Here we collect calculated values of the electron affinity, ionisation energy and band gap for 6 films with (010) faces. Every value comes from PBE+D4 calculations run in CP2K 2026.2. We take the structures as relaxed with PBE, a separate method from the one behind the tabulated values.

| crystal | crystal structure | film | electron affinity (eV) | ionisation energy (eV) | band gap (eV) |
|---|---|---|---|---|---|
| BaS2(010) | C2/c | 9.6 Å | 2.728 | 4.4 | 1.7 |
| GaCuAsCl(010) | Cc | 7.9 Å | 3.620 | 4.8 | 1.2 |
| Al4InAs2P3(010) | Cm | 8.0 Å | 4.240 | 5.6 | 1.4 |
| ZnCdHg2S4(010) | Cm | 6.2 Å | 4.446 | 5.8 | 1.4 |
| Al4SbAsP2(010) | Cm | 6.1 Å | 5.171 | 5.3 | 0.2 |
| BiSbO4(010) | Cmmm | 11.2 Å | 5.345 | 6.1 | 0.7 |

The electron affinity ranges from 2.728 eV for BaS2(010) up to 5.345 eV for BiSbO4(010). There is a tendency, rather than a strict rule, for a larger electron affinity to accompany a higher ionisation energy. One case running against this is Al4SbAsP2(010), whose electron affinity (5.171 eV) exceeds that of Al4InAs2P3(010) (4.240 eV) while its ionisation energy (5.3 eV) is lower than that of Al4InAs2P3(010) (5.6 eV).